For 8 crystals that contain rubidium, the band gaps were calculated with PBE. The calculations were run in FLEUR, and the results are collected in the table below. Each crystal structure had first been relaxed using PBEsol. The column of mean atomic masses is derived from the formula, not from the calculations.

| crystal | mean atomic mass (u) | band gap (eV) |
|---|---|---|
| CsRbH2 (P4/mmm) | 55.10 | 2.1 |
| CsRbSnCl6 (F-43m) | 61.09 | 2.6 |
| CsRbSn2Cl6 (P4/mmm) | 66.85 | 0.6 |
| Rb2TeBr6 (Fm-3m) | 86.44 | 1.9 |
| CsRbBr2 (P-3m1) | 94.55 | 4.4 |
| RbNdMgHg (F-43m) | 113.65 | 0.0 |
| Rb2PdI6 (Fm-3m) | 115.42 | 0.0 |
| RbAuTe2 (P6_3/mmc) | 134.41 | 0.0 |

In general, the mean atomic mass falls as the band gap rises, though not in every case. CsRbBr2 and CsRbH2 run against this tendency. CsRbBr2 has the larger band gap (4.4 eV against 2.1 eV), yet its mean atomic mass is higher (94.55 u against 55.10 u). The 4 crystals that contain caesium have a mean band gap of 2.4 eV. For the others, the mean is 0.5 eV.

With PBE, calculated band gaps are usually smaller than the measured values. Such calculations do not establish that the crystals can be made. Some of them have been described only on paper.